### Computed maximum atomic spin moment, density of states near the Fermi level and degree of spin polarisation near the Fermi level across crystals of space group P6_3/mmc

The table below lists the maximum atomic spin moment, density of states near the Fermi level and degree of spin polarisation near the Fermi level of 11 crystals of space group P6_3/mmc, calculated with PBE in GPAW. All geometries come from an earlier relaxation with PBEsol.

<table>
<tr><th>crystal</th><th>max. spin moment of an atom (μB)</th><th>DOS within 0.2 eV of the Fermi level (states/eV per atom)</th><th>degree of spin polarisation (%)</th></tr>
<tr><td>Fe3Ge</td><td>2.07</td><td>0.65</td><td>25.7</td></tr>
<tr><td>CuMoN2</td><td>0.32</td><td>0.67</td><td>43.9</td></tr>
<tr><td>MnCoGe</td><td>2.38</td><td>0.75</td><td>7.6</td></tr>
<tr><td>GaFe3</td><td>2.06</td><td>0.75</td><td>15.3</td></tr>
<tr><td>MnFeGe</td><td>2.29</td><td>0.76</td><td>24.0</td></tr>
<tr><td>CrFeGe</td><td>1.95</td><td>0.81</td><td>22.9</td></tr>
<tr><td>LiTlFe2</td><td>2.40</td><td>0.83</td><td>50.1</td></tr>
<tr><td>Co</td><td>1.67</td><td>0.88</td><td>63.8</td></tr>
<tr><td>FeNiGe</td><td>2.07</td><td>1.03</td><td>53.0</td></tr>
<tr><td>LiTlCo2</td><td>1.42</td><td>1.04</td><td>60.0</td></tr>
<tr><td>CeNiAs</td><td>0.54</td><td>1.88</td><td>61.0</td></tr>
</table>

The highest density of states near the Fermi level in the table belongs to CeNiAs (1.88 states/eV per atom), the lowest to Fe3Ge (0.65 states/eV per atom). By and large, density of states near the Fermi level increases along with degree of spin polarisation near the Fermi level across these crystals. Against the tendency, CuMoN2 shows a higher degree of spin polarisation near the Fermi level than CrFeGe (43.9 % vs. 22.9 %), while its density of states near the Fermi level is lower (0.67 states/eV per atom vs. 0.81 states/eV per atom). Likewise, Fe3Ge shows a higher degree of spin polarisation near the Fermi level than MnCoGe (25.7 % vs. 7.6 %), while its density of states near the Fermi level is lower (0.65 states/eV per atom vs. 0.75 states/eV per atom). Close in degree of spin polarisation near the Fermi level (60.0 % vs. 61.0 %), LiTlCo2 and CeNiAs still differ clearly in density of states near the Fermi level: 1.04 states/eV per atom against 1.88 states/eV per atom.